## Elastic constant C33, formation energy and elastic constant C44 of crystals that contain copper

This page collects calculated values of elastic constant C33, formation energy and elastic constant C44 for 6 crystals that contain copper. All calculations were carried out in the unnamed plane-wave code with r2SCAN.

```
crystal    structure  C33 (GPa)  formation energy (eV/atom)  C44 (GPa)
AlCuIrRu        P4mm     253.83                       -0.21      184.0
CuScO2          R-3m     395.27                       -2.60       20.9
Al3CuP2S2      P-4m2     122.76                       -0.85       55.4
ScAlCu2O4      P-3m1     487.35                       -2.37       29.0
GaCoCuRu        P4mm     241.61                        0.06      134.8
Ga2CuPS2       I-4m2     121.73                       -0.64       56.6
```

The formation energies range from -2.60 eV/atom for CuScO2 to 0.06 eV/atom for GaCoCuRu. Taken as a whole, the entries with a higher formation energy also show a higher elastic constant C44 in most cases. The trend does not hold for GaCoCuRu and AlCuIrRu. Although the formation energy of GaCoCuRu is higher (0.06 eV/atom compared with -0.21 eV/atom), its elastic constant C44 of 134.8 GPa is lower than the 184.0 GPa of AlCuIrRu.